**Calculated values of density, mean nearest-neighbour distance and formation energy, crystals of space group P-43m that contain nitrogen**

The following 8 crystals of space group P-43m that contain nitrogen were calculated with PBEsol in Quantum ESPRESSO. The table gives their density, mean nearest-neighbour distance and formation energy.

| crystal | density (g/cm³) | mean nearest-neighbour distance (Å) | formation energy (eV/atom) |
|---|---|---|---|
| TiAl3N4 | 3.5 | 1.91 | -1.3420 |
| YAl3N4 | 3.9 | 1.97 | -1.3310 |
| YGa3N4 | 5.7 | 2.01 | -0.7032 |
| Ga3BN4 | 5.9 | 1.75 | -0.6077 |
| B3AsN4 | 4.4 | 1.68 | -0.0682 |
| In4PN3 | 6.2 | 2.23 | 0.0607 |
| Co4OsN4 | 9.0 | 1.92 | 0.2703 |
| Cu4OsN4 | 8.4 | 1.95 | 0.5668 |

There is a positive tendency: where the formation energy is higher, the density is usually higher. The tendency does not hold for B3AsN4 and YGa3N4. Although B3AsN4 has a higher formation energy (-0.0682 eV/atom against -0.7032 eV/atom), its density is lower (4.4 g/cm³ against 5.7 g/cm³).